**Table of density and mean nearest-neighbour distance: crystals that contain tantalum**

We calculated the density and mean nearest-neighbour distance of 10 crystals that contain tantalum with r2SCAN, using the unnamed code. The results are collected in the table. The mean atomic mass is given by the formula of each crystal and was not computed.

| crystal | structure | density (g/cm³) | mean nearest-neighbour distance (Å) | mean atomic mass (u) |
|---|---|---|---|---|
| LiTaTeO6 | Imma | 5.11 | 1.9896 | 46 |
| Ti6TaVC4 | Cm | 6.03 | 2.0731 | 47 |
| TaAsO4 | Pnna | 6.65 | 1.8464 | 53 |
| ZrTa2Nb2N5 | R3m | 10.77 | 2.1993 | 71 |
| TaNbB2 | P4/mmm | 10.11 | 2.2978 | 74 |
| HfTa2Nb3N6 | Amm2 | 11.59 | 2.1989 | 75 |
| Ta3Mo2C5 | Immm | 12.19 | 2.2067 | 79 |
| TaV2 | cubic Laves | 10.50 | 2.6542 | 94 |
| Ta3NbSi2 | Fmm2 | 11.91 | 2.5987 | 115 |
| Ta5RuW4 | P4/mmm | 17.44 | 2.7782 | 174 |

- The highest density in the table belongs to Ta5RuW4, at 17.44 g/cm³. The lowest belongs to LiTaTeO6, at 5.11 g/cm³.
- In most cases, the crystals with a higher density are also those with a higher mean atomic mass.
- The tendency does not hold for HfTa2Nb3N6 and TaV2. With 11.59 g/cm³ against 10.50 g/cm³, HfTa2Nb3N6 has the higher density, but with 75 u against 94 u, its mean atomic mass is lower.
- Why is TaV2 less dense than HfTa2Nb3N6 when its atoms are heavier? Density is the mean atomic mass divided by the volume per atom, and the volume per atom of TaV2 is 14.905 Å³, compared with 10.781 Å³ for HfTa2Nb3N6. The larger volume more than makes up for the greater mass.